# Crystals of space group P4mm that contain bismuth and their mean nearest-neighbour distance and density

For 13 crystals of space group P4mm that contain bismuth, the mean nearest-neighbour distance and density were calculated with PBE. The program used was VASP. The table below shows the results.

```
crystal     mean nearest-neighbour distance (Å)  density (g/cm³)
FeBiSO2                                    2.14             6.47
AgBiO2                                     2.29             8.87
Ca4ZnBi                                    3.21             3.66
K3Nb2BiO9                                  2.19             5.25
KYTaBiO6                                   2.17             5.86
NiBiSO2                                    2.10             7.11
Ca4AlBi                                    3.22             3.29
NiBiO3                                     2.01             8.89
Ga2BiSb                                    2.89             7.31
Ca4InBi                                    3.27             3.91
LiTaAlBiO6                                 2.01             7.13
RhBiSO2                                    2.16             7.59
Ca4SnBi                                    3.22             4.00
```

When the crystals are compared by mean nearest-neighbour distance, those with a larger mean nearest-neighbour distance mostly have a lower density. The tendency does not hold for AgBiO2 and FeBiSO2. For AgBiO2, the mean nearest-neighbour distance is 2.29 Å and the density is 8.87 g/cm³. For FeBiSO2, they are 2.14 Å and 6.47 g/cm³. So AgBiO2 has the larger mean nearest-neighbour distance but the higher density.

Volumes calculated with PBE are usually slightly larger than measured ones. The densities are therefore slightly too low.